Mean nearest-neighbour distance and density across crystals that contain silicon

Here are calculated mean nearest-neighbour distance and density for 11 crystals that contain silicon. The calculations were done with LDA in VASP. The mean atomic mass column comes from the chemical formula alone.

```
crystal,structure,mean atomic mass (u),mean nearest-neighbour distance (Å),density (g/cm³)
SiO2,Cmcm,20,1.60,1.9
CaAlSiH,P3m1,24,2.08,2.5
SiC,P2_1,20,1.72,3.2
TiSi2,fluorite,35,2.53,3.5
Si4Ge4SnC,R3m,53,2.26,4.5
Be2SiSnN4,Aem2,28,1.77,4.9
TiSiGe,Fdd2,50,2.55,5.7
Fe4Si3C,R3,40,2.06,6.7
HfTiSi3Ge,C2,64,2.58,7.1
ZrNi6Si4,P-6m2,51,2.28,7.2
Hf5TaSi2C4,P-3m1,98,2.32,11.9
```

Mean nearest-neighbour distance ranges from 1.60 Å for SiO2 up to 2.58 Å for HfTiSi3Ge. On the whole, mean nearest-neighbour distance rises with mean atomic mass in this table, with some exceptions. One case against the trend: for Si4Ge4SnC the mean atomic mass is 53 u and the mean nearest-neighbour distance is 2.26 Å, for TiSi2 the mean atomic mass is 35 u and the mean nearest-neighbour distance is 2.53 Å. The higher mean atomic mass here comes with the smaller mean nearest-neighbour distance. Hf5TaSi2C4 and TiSiGe likewise do not fit. Of the two, Hf5TaSi2C4 has the higher mean atomic mass, 98 u as opposed to 50 u, yet I get a mean nearest-neighbour distance of 2.32 Å for Hf5TaSi2C4, which is smaller than the 2.55 Å of TiSiGe. Volumes from LDA usually sit slightly below measured values, so the densities sit slightly above.